Crystals with the hcp structure: density and volume per atom

For 12 crystals with the hcp structure, the density and volume per atom were calculated with BLYP, using the unnamed code. The values are given in the table below.

```
crystal  density (g/cm³)  volume per atom (Å³)
Re                  19.9                 15.53
Pt                  19.3                 16.78
Ta                  15.5                 19.35
Rh                  11.5                 14.91
Pd                  10.7                 16.46
Pb                   9.9                 34.78
Mn                   8.2                 11.11
Yb                   7.8                 36.98
Zr                   6.3                 24.17
Y                    4.4                 33.71
Cs                   1.8                119.88
Ca                   1.6                 42.87
```

Re is found to have the highest density in the table (19.9 g/cm³), while Ca has the lowest (1.6 g/cm³). Crystals with a higher density mostly have a smaller volume per atom.

An exception is found in Pt and Mn: Pt has the higher density of the two (19.3 g/cm³ against 8.2 g/cm³), yet its volume per atom is larger than that of Mn (16.78 Å³ against 11.11 Å³). The higher density of Pt compared with Mn results from the mean atomic mass alone: 195.08 u for Pt against 54.94 u for Mn. The volume per atom of Pt is in fact larger, but density is mass per volume, and the difference in mass is the greater effect.